Here are band gap, ionisation energy and electron affinity for 6 films that contain selenium. None of these are measured. They were calculated with PBE+rVV10L in VASP. Before these calculations, the structures had been relaxed with PBEsol.

```
crystal          crystal structure    film  band gap (eV)  ionisation energy (eV)  electron affinity (eV)
Pb3Te2Se(110)               I4/mmm   6.3 Å            1.0                    4.35                     3.4
Pb2SeS(110)                 P4/mmm   6.0 Å            1.4                    4.33                     2.9
SnPb5Se6(010)                 C2/m  12.9 Å            0.5                    4.34                     3.8
BaSe(001)                rock salt  16.4 Å            1.7                    4.25                     2.5
Sn3Te2Se(11-20)              P-3m1   8.7 Å            0.4                    4.47                     4.0
BeSe(110)              zinc blende   7.3 Å            2.5                    6.01                     3.5
```

- The highest ionisation energy in the table belongs to BeSe(110). The lowest belongs to BaSe(001).
- There is a tendency here. A higher ionisation energy mostly means a larger electron affinity.
- The tendency does not hold for Pb3Te2Se(110) and SnPb5Se6(010). The ionisation energy is 4.35 eV for Pb3Te2Se(110) and 4.34 eV for SnPb5Se6(010). The electron affinity is 3.4 eV for Pb3Te2Se(110) and 3.8 eV for SnPb5Se6(010), so smaller for Pb3Te2Se(110).